For 7 crystals of two elements I computed formation energy and Fermi velocity at the PBEsol level in the unnamed code. The table gives the values.

```json
[
  {"crystal": "Al2Pt", "structure": "I4/mmm", "formation energy (eV/atom)": -0.7213, "mean Fermi velocity (×10⁵ m/s)": 9.625},
  {"crystal": "In3Ni", "structure": "Cu3Au type", "formation energy (eV/atom)": 0.2025, "mean Fermi velocity (×10⁵ m/s)": 8.578},
  {"crystal": "Mg2Sb", "structure": "antifluorite", "formation energy (eV/atom)": -0.1545, "mean Fermi velocity (×10⁵ m/s)": 7.713},
  {"crystal": "ThSi2", "structure": "I4/mmm", "formation energy (eV/atom)": -0.3668, "mean Fermi velocity (×10⁵ m/s)": 5.774},
  {"crystal": "Ta3Rh", "structure": "Cu3Au type", "formation energy (eV/atom)": -0.0510, "mean Fermi velocity (×10⁵ m/s)": 3.827},
  {"crystal": "ThSi", "structure": "CsCl type", "formation energy (eV/atom)": -0.4273, "mean Fermi velocity (×10⁵ m/s)": 3.752},
  {"crystal": "Ti2Co", "structure": "I4/mmm", "formation energy (eV/atom)": -0.3091, "mean Fermi velocity (×10⁵ m/s)": 2.743}
]
```

I see no clear relation between the Fermi velocity and the formation energy in this table. The largest value of formation energy in this set, 0.2025 eV/atom, is that of In3Ni. The smallest, −0.7213 eV/atom, is that of Al2Pt.